### Calculated maximum atomic spin moment, density of states near the Fermi level and change in volume per atom of point defects in crystals that contain iron

Listed here are 15 point defects in crystals that contain iron together with their maximum atomic spin moment, density of states near the Fermi level and change in volume per atom, each obtained from a PBE calculation in the unnamed plane-wave code.

| crystal | crystal structure | defect | max. spin moment of an atom (μB) | DOS within 0.4 eV of the Fermi level (states/eV per atom) | change in volume (%) |
|---|---|---|---|---|---|
| FeNi4 | I4/m | Co-doped, cell of 30 atoms | 2.80 | 1.15 | 0.0 |
| FeCo6Ni5 | P3m1 | 5% Pd | 2.51 | 1.05 | 1.0 |
| Fe2Ni5 | Immm | 20% Co | 2.69 | 0.95 | -0.1 |
| Fe7Co4Ni3 | P4/mmm | 14.3% Mn | 3.23 | 0.94 | 1.3 |
| FePt3 | P4/mmm | Mn-doped, cell of 32 atoms | 3.57 | 0.94 | -0.3 |
| FeNi | Cmmm | Ru-doped, cell of 36 atoms | 2.71 | 0.93 | 0.7 |
| Fe6Co6NiPt | P4mm | 8.33% Ru | 2.81 | 0.93 | 1.0 |
| Fe3Co2Ni | P4/mmm | 11.1% Pt | 2.83 | 0.92 | 0.8 |
| MnFe2Ni7Pt2 | Pmm2 | 25% Cu | 3.43 | 0.89 | -0.1 |
| HfFe2 | cubic Laves | Cu-doped, cell of 24 atoms | 1.86 | 0.87 | -0.1 |
| Fe2Co2Ni3Pt | P4mm | Ga-doped, cell of 32 atoms | 2.92 | 0.85 | 0.8 |
| FeB | Pnma | 25% Co | 1.25 | 0.73 | -0.5 |
| Ti2MnFe | P4/mmm | Ru-doped, +1.5% biaxial strain in the (001) plane, cell of 32 atoms | 0.84 | 0.73 | 0.5 |
| FeNiB2 | Pmn2_1 | 25% Mn | 1.13 | 0.52 | 1.2 |
| MnIn2FeO6 | P-6m2 | 12.5% Sn | 3.59 | 0.22 | 0.1 |

No clear connection between the density of states near the Fermi level and the maximum atomic spin moment can be seen among these crystals. The 4 crystals that contain platinum have a mean maximum atomic spin moment of 3.18 μB, and the others one of 2.31 μB. The maximum atomic spin moment is largest for MnIn2FeO6 with 12.5% Sn and smallest for Ru-doped Ti2MnFe, with values of 3.59 μB and 0.84 μB.